Minimum direct gaps in crystals that contain nitrogen

Here we collect the minimum direct gaps of 16 crystals that contain nitrogen. The values come from calculations with r2SCAN, run in Quantum ESPRESSO. These calculations start from structures relaxed beforehand with PBEsol. Unlike the other columns, the mean atomic mass is not computed. It is fixed by the formula.

```
crystal            mean atomic mass (u)  minimum direct gap (eV)
Cu4NF (P-43m)                      47.9                      0.2
ScN (WC type)                      29.5                      0.2
CaHfN2 (I4_1/amd)                  61.6                      0.3
TaNbN2 (Imm2)                      75.5                      0.8
ZnSiN2 (P3m1)                      30.4                      1.0
SrTiN2 (P4/nmm)                    40.9                      1.2
Li3N (P6/mmm)                       8.7                      1.7
KNaZrN2 (P-4m2)                    36.3                      2.0
ScAlN2 (C2/m)                      25.0                      2.2
Ti2N2O (Cmc2_1)                    27.9                      2.6
ScAlN2 (P3m1)                      25.0                      3.7
KN3 (P4/mmm)                       20.3                      4.0
Al2BN3 (P3m1)                      17.8                      4.6
Si3N4 (I-43d)                      20.0                      4.9
AlN (NiAs type)                    20.5                      5.7
BN (zinc blende)                   12.4                      9.6
```

There is an inverse trend between the mean atomic mass and the minimum direct gap. Crystals with a higher mean atomic mass mostly show a smaller minimum direct gap. AlN and Li3N break the pattern. The mean atomic mass is 20.5 u for AlN and 8.7 u for Li3N. The minimum direct gap is 5.7 eV for AlN and 1.7 eV for Li3N, so that of AlN is larger. SrTiN2 and ScN are another exception. SrTiN2 has the higher mean atomic mass, with 40.9 u against 29.5 u. Yet its minimum direct gap is larger than that of ScN, with 1.2 eV against 0.2 eV.